### Formation energy, lattice parameter a and density computed for crystals of space group Im-3m that contain gallium

This table lists the formation energy, lattice parameter a and density of 8 crystals of space group Im-3m that contain gallium, calculated with PBEsol in VASP. Mean atomic masses are included for reference. They follow from the formula of each crystal.

<table>
<tr><th>crystal</th><th>formation energy (eV/atom)</th><th>a (Å)</th><th>density (g/cm³)</th><th>mean atomic mass (u)</th></tr>
<tr><td>AlGa3Ir4</td><td>-0.533</td><td>6.0274</td><td>15.24</td><td>126</td></tr>
<tr><td>Ga4NiIr3</td><td>-0.376</td><td>5.9945</td><td>14.10</td><td>114</td></tr>
<tr><td>MnGa4Ir3</td><td>-0.310</td><td>5.9902</td><td>14.07</td><td>114</td></tr>
<tr><td>Al3GaIr4</td><td>-0.802</td><td>5.9962</td><td>14.16</td><td>115</td></tr>
<tr><td>Ga4Cu</td><td>0.063</td><td>5.6159</td><td>6.42</td><td>68</td></tr>
<tr><td>CrGa4</td><td>-0.159</td><td>5.5805</td><td>6.32</td><td>66</td></tr>
<tr><td>Mn12Al3Ga</td><td>-0.003</td><td>7.1811</td><td>7.26</td><td>51</td></tr>
<tr><td>Ga7Pt3</td><td>-0.543</td><td>8.7638</td><td>10.59</td><td>107</td></tr>
</table>

As a tendency, the density is higher for crystals whose mean atomic mass is higher. Ga4Cu and Mn12Al3Ga run against the tendency: with a mean atomic mass of 68 u against 51 u, Ga4Cu has the higher mean atomic mass, whereas its density, 6.42 g/cm³ against 7.26 g/cm³, is lower. The atoms of Ga4Cu take up more room than those of Mn12Al3Ga (17.712 Å³ against 11.572 Å³ per atom). This is the reason Ga4Cu is the less dense of the two, even though its atoms are heavier.